The table lists the formation energy and minimum direct gap of 7 crystals of three elements. All values were calculated with PBEsol in GPAW 26.7.0.

| crystal | structure | formation energy (eV/atom) | minimum direct gap (eV) |
|---|---|---|---|
| ZrHf3S8 | Pmm2 | −1.39 | 0.7 |
| CdPbS2 | R-3m | −0.55 | 1.0 |
| KFeS2 | C2/c | −0.86 | 0.6 |
| Sc2InF9 | Cmmm | −3.47 | 5.9 |
| BaSrO2 | P4/mmm | −2.62 | 2.1 |
| Pb8Te7S | Pmmm | −0.37 | 0.3 |
| LuPdSb | half-Heusler | −1.08 | 0.7 |

In most cases, a larger minimum direct gap goes with a lower formation energy. The tendency fails for CdPbS2 and ZrHf3S8. Of the two, CdPbS2 has the larger minimum direct gap, with 1.0 eV against 0.7 eV. But the formation energy of CdPbS2 is higher: −0.55 eV/atom against −1.39 eV/atom.